This table contains 12 crystals that contain aluminium with their formation energy and mean nearest-neighbour distance, calculated with PET-MAD-S 1.6 in UPET.

```
crystal,structure,formation energy (eV/atom),mean nearest-neighbour distance (Å)
Al5GaP2N4,P3m1,-0.9739,1.97
Al4Sb3P,Cm,-0.3298,2.53
Sc5Al2N7,R-3m,-1.9591,2.17
Al3InSb4,Pm,-0.2420,2.69
ScAlN2,R3m,-1.6445,1.94
AlInTeC,R3m,0.1097,2.19
Al3InN4,C2/m,-0.9647,2.03
Al2BiSb,P-4m2,-0.1281,2.71
AlGa2InAs4,Cm,-0.4405,2.48
Al3Ga2Sb5,R3m,-0.2519,2.67
YSc2Al2N5,R-3m,-1.7493,2.17
Al2GaInN4,P-42m,-0.9623,1.94
```

Of all entries, AlInTeC has the highest formation energy, at 0.1097 eV/atom, and Sc5Al2N7 the lowest, at -1.9591 eV/atom. The data show a general tendency for formation energy to increase as mean nearest-neighbour distance increases.

Sc5Al2N7 and Al2GaInN4 do not follow this tendency. The mean nearest-neighbour distance of Sc5Al2N7 is larger (2.17 Å vs. 1.94 Å), yet its formation energy is lower than that of Al2GaInN4 (-1.9591 eV/atom vs. -0.9623 eV/atom). Mean formation energy: -1.7843 eV/atom for the 3 crystals that contain scandium, -0.4648 eV/atom for the rest. Mean nearest-neighbour distance is almost equal for AlInTeC (2.19 Å) and YSc2Al2N5 (2.17 Å), whereas formation energy is 0.1097 eV/atom and -1.7493 eV/atom respectively.